### The formation energy and band gap of crystals that contain boron from calculation

For 15 crystals that contain boron, the formation energy and band gap given below were calculated with rVV10 in Quantum ESPRESSO.

```
crystal,formation energy (eV/atom),band gap (eV)
AlB2Sb3 (P3m1),0.55,0.00
BP (Fmm2),-0.07,0.16
AlB3As2N2 (Pmm2),0.08,0.00
Al2B2SbN3 (P-6m2),1.97,0.00
InB5SbN5 (P3m1),-0.14,0.00
BN (WC type),1.34,0.00
B6SbN5 (R32),-0.34,0.83
B2SbN (P-3m1),0.54,0.00
GaB2PN2 (Cm),-0.40,1.45
AlB3P2N2 (Pmm2),0.04,0.00
ScGaBN3 (Amm2),-0.58,0.85
AlGaBN3 (Amm2),-0.60,2.02
B3As (Cm),0.63,0.00
Al2B2P3N (P-6m2),0.14,0.92
B2AsN (P-3m1),0.05,0.00
```

At the top of the formation energy scale stands Al2B2SbN3 with 1.97 eV/atom, at the bottom AlGaBN3 with -0.60 eV/atom. Crystals with a larger band gap tend to have a lower formation energy. One departure from this trend concerns Al2B2P3N and InB5SbN5. Although the band gap of Al2B2P3N is larger (0.92 eV versus 0.00 eV), its formation energy is higher (0.14 eV/atom versus -0.14 eV/atom). The 3 crystals that contain gallium have a mean formation energy of -0.53 eV/atom, the others one of 0.40 eV/atom.